Table of birefringence, Poisson's ratio and lattice parameter c, crystals of space group P4/mmm that contain fluorine

The table holds calculated birefringence, Poisson's ratio and lattice parameter c of 7 crystals of space group P4/mmm that contain fluorine. Method: PBE. Program: VASP 6.6.1.

```
crystal  birefringence, extraordinary less ordinary index  Poisson's ratio  c (Å)
Li2ClF                                            -0.0347             0.24  4.640
K2ClF                                             -0.0103             0.26  6.017
BaSrF4                                             0.0033             0.30  6.115
CaPbF4                                            -0.0180             0.33  5.835
SrCdF4                                            -0.0095             0.38  5.694
CdPbF4                                             0.0141             0.39  5.822
Ag2ClF                                             0.0671             0.44  5.126
```

The Poisson's ratio is highest for Ag2ClF (0.44) and lowest for Li2ClF (0.24). A higher Poisson's ratio mostly goes with a higher birefringence. Compare CaPbF4 and K2ClF. For CaPbF4, the Poisson's ratio is 0.33, for K2ClF it is 0.26. So the Poisson's ratio of CaPbF4 is higher. But the birefringence of CaPbF4, -0.0180, is lower than that of K2ClF, -0.0103.